# Results for crystals of space group R-3m: band gaps

The table below lists the band gaps of 12 crystals of space group R-3m, calculated with MGGAC in VASP. All calculations started from structures that had been relaxed with r2SCAN. The mean atomic mass was not a result of the calculations. It follows from the formula.

| crystal | mean atomic mass (u) | band gap (eV) |
|---|---|---|
| Bi2Te3 | 160 | 0.0 |
| Bi2Se3 | 131 | 0.0 |
| ZnGeN2 | 42 | 1.8 |
| AlCuS2 | 39 | 2.1 |
| ZnSiN2 | 30 | 3.4 |
| MgZrN2 | 36 | 1.7 |
| MgHfN2 | 58 | 1.9 |
| MgTiN2 | 25 | 0.9 |
| ZnSnN2 | 53 | 1.5 |
| AlCuO2 | 31 | 2.3 |
| Bi | 209 | 0.0 |
| Bi2S3 | 103 | 0.0 |

The mean band gap was 0.0 eV among the 4 crystals that contain bismuth and 1.9 eV among the rest. The mean atomic mass and the band gap mostly moved in opposite directions: where the mean atomic mass was higher, the band gap was usually smaller. The trend did not hold for AlCuS2 and MgTiN2: AlCuS2 had the higher mean atomic mass (39 u, against 25 u for MgTiN2), but its band gap, 2.1 eV, was larger than that of MgTiN2, 0.9 eV.